# Calculated maximum shift of a host atom and outward shift of the neighbours of point defects in crystals that contain aluminium

Listed here are 11 point defects in crystals that contain aluminium together with their maximum shift of a host atom and outward shift of the neighbours, as calculated in GPAW 26.7.0 at the PBE level.

```
crystal    crystal structure                                                                                       defect  max. shift of a host atom (Å)  mean outward shift of neighbours (Å)
Al3InAs4                Amm2                                           In-on-As antisite (next to 4 Al), cell of 32 atoms                          0.246                                 0.164
AlIn2As3                P3m1                                  In-on-As antisite (next to 1 Al and 3 In), cell of 24 atoms                          0.259                                 0.129
Al5GaAs6                Pmm2                                            Ga-on-As antisite (site 4 of 4), cell of 24 atoms                          0.055                                 0.050
Be4AlCu                 Imm2  Cu-on-Be antisite (12-fold site), −4.5% biaxial strain in the (110) plane, cell of 36 atoms                          0.086                                 0.045
Al2Ru                 I4/mmm                                                          Al-on-Ru antisite, cell of 27 atoms                          0.052                                 0.025
Al10WMo                 P312                                            Mo-on-Al antisite (site 2 of 5), cell of 36 atoms                          0.066                                 0.003
Zr2Al3In3              P-4m2                                   Al vacancy (next to 4 Al, 4 In and 4 Zr), cell of 31 atoms                          0.168                                -0.032
NbAlFe2              Heusler                                                                 Nb vacancy, cell of 31 atoms                          0.044                                -0.044
AlGa2Sb3                P3m1                                  Al-on-Sb antisite (next to 3 Al and 1 Ga), cell of 24 atoms                          0.146                                -0.071
Al8As5P3                  Cm                                                   As vacancy (site 1 of 5), cell of 31 atoms                          0.471                                -0.197
Al2SbP                   R3m                                          Al vacancy (next to 1 P and 3 Sb), cell of 27 atoms                          0.440                                -0.333
```

The maximum shift of a host atom ranges from 0.044 Å for the Nb vacancy in NbAlFe2 to 0.471 Å for the As vacancy in Al8As5P3. In this table there is no clear relation between the maximum shift of a host atom and the outward shift of the neighbours.